Listed below are 12 crystals that contain titanium and their volume per atom and elastic constant C11, each computed in SevenNet 0.13.0 with SevenNet-0.

| crystal | volume per atom (Å³) | C11 (GPa) |
|---|---|---|
| TiNbAl2 (I-4m2) | 16.741 | 152.41 |
| Ti4CrN5 (R-3m) | 9.601 | 389.80 |
| TiNi2Sb (P6_3/mmc) | 14.954 | 174.56 |
| TiNbPb2O6 (P4/mmm) | 13.273 | 256.44 |
| Ti2AlBiO6 (R3) | 11.338 | 232.16 |
| PbTiO3 (cubic perovskite) | 12.532 | 279.75 |
| KSrTiBiO6 (F-43m) | 13.698 | 248.68 |
| TiNiSb (half-Heusler) | 17.578 | 203.26 |
| Sr2Ti2P2OF2 (I4/mmm) | 16.486 | 205.33 |
| TiPd3Si8 (Pm-3m) | 16.764 | 110.39 |
| ScTiCo4 (F-43m) | 12.807 | 200.09 |
| Ba2TiNbTe6 (P-3m1) | 32.233 | 41.16 |

The smallest volume per atom was calculated for Ti4CrN5, 9.601 Å³, whereas Ba2TiNbTe6 reaches the largest volume per atom in the set, 32.233 Å³. When the crystals are compared in pairs, the one with the higher elastic constant C11 usually has the smaller volume per atom. Compare TiNbPb2O6 and Ti2AlBiO6: the elastic constant C11 is higher for TiNbPb2O6 (256.44 GPa against 232.16 GPa), whereas the volume per atom of TiNbPb2O6 is larger (13.273 Å³ against 11.338 Å³). This does not follow the tendency. A mean volume per atom of 20.749 Å³ is obtained for the 3 crystals that contain niobium, compared with 13.973 Å³ for the others.